The table below lists the mean nearest-neighbour distance, ionisation energy and electron affinity of 9 films with (100) faces, calculated with r2SCAN in the unnamed plane-wave code.

| crystal | crystal structure | film | mean nearest-neighbour distance (Å) | ionisation energy (eV) | electron affinity (eV) |
|---|---|---|---|---|---|
| Li2GeO3(100) | Cmc2_1 | 9.7 Å | 1.788 | 6.461 | 1.94 |
| SiO2(100) | P4_32_12 | 12.6 Å | 1.581 | 7.021 | 3.86 |
| Cd2SeS(100) | P4/nmm | 10.0 Å | 2.580 | 4.707 | 4.68 |
| ZnGeO3(100) | Pnma | 10.1 Å | 1.872 | 6.916 | 4.73 |
| Ba6Sn3Pb3Se4O14(100) | – | 9 Å, Se at the surface | 2.254 | 6.462 | 6.29 |
| KAuS(100) | Cmcm | 15.7 Å | 2.609 | 4.492 | 2.10 |
| GaAlN2(100) | P-4m2 | 11.0 Å | 1.876 | 5.786 | 3.33 |
| PbSe2(100) | I4/mcm | 9.6 Å | 2.613 | 4.733 | 4.69 |
| SrCaSb(100) | I4/mmm | 4.8 Å | 3.213 | 2.560 | 2.15 |

Across the table, the mean nearest-neighbour distance is usually smaller where the ionisation energy is higher. Compared with Li2GeO3(100), ZnGeO3(100) has a higher ionisation energy (6.916 eV versus 6.461 eV) but a larger mean nearest-neighbour distance (1.872 Å versus 1.788 Å), contrary to the general pattern. Among these crystals, SrCaSb(100) shows the largest mean nearest-neighbour distance (3.213 Å), while SiO2(100) shows the smallest (1.581 Å).